The elastic constant C11 and Young's modulus of crystals of two elements from calculation

For 17 crystals of two elements, the elastic constant C11 and Young's modulus listed in the table are results of calculations carried out with the unnamed code at the PBEsol level.

| crystal | C11 (GPa) | Young's modulus (GPa) |
|---|---|---|
| TaN (rock salt) | 784 | 348.2 |
| IrRu (P-3m1) | 654 | 452.3 |
| SnO2 (fluorite) | 509 | 170.2 |
| TaRh (P4/mmm) | 428 | 254.5 |
| Pd2Pt7 (P-31m) | 379 | 192.9 |
| IrO2 (rutile) | 334 | 281.5 |
| InPd5 (P-62m) | 266 | 147.9 |
| CoSi2 (fluorite) | 262 | 195.1 |
| LaS (rock salt) | 221 | 112.3 |
| CoGe2 (fluorite) | 192 | 112.8 |
| PbS (rock salt) | 149 | 83.8 |
| InAu2 (I4/mmm) | 113 | 52.8 |
| InAu (NiAs type) | 92 | 34.1 |
| Ga7In (I4/mmm) | 88 | 30.2 |
| InAs (zinc blende) | 79 | 68.8 |
| InSb (zinc blende) | 61 | 53.6 |
| InBi (zinc blende) | 48 | 38.1 |

The highest Young's modulus in the set belongs to IrRu (452.3 GPa), and the lowest to Ga7In (30.2 GPa). Taken together, the entries show the Young's modulus growing with the elastic constant C11 in most cases, so that a higher elastic constant C11 mostly goes with a higher Young's modulus. One pair that goes against it is SnO2 and IrO2. Although SnO2 has the higher elastic constant C11, 509 GPa compared with 334 GPa, its Young's modulus of 170.2 GPa is lower than the 281.5 GPa of IrO2. Replacing one element by the next heavier member of its group, as in InAs 68.8 GPa, InSb 53.6 GPa, InBi 38.1 GPa, lowers the Young's modulus each time. The 7 crystals that contain indium have a mean Young's modulus of 60.8 GPa, compared with 220.4 GPa for the remainder.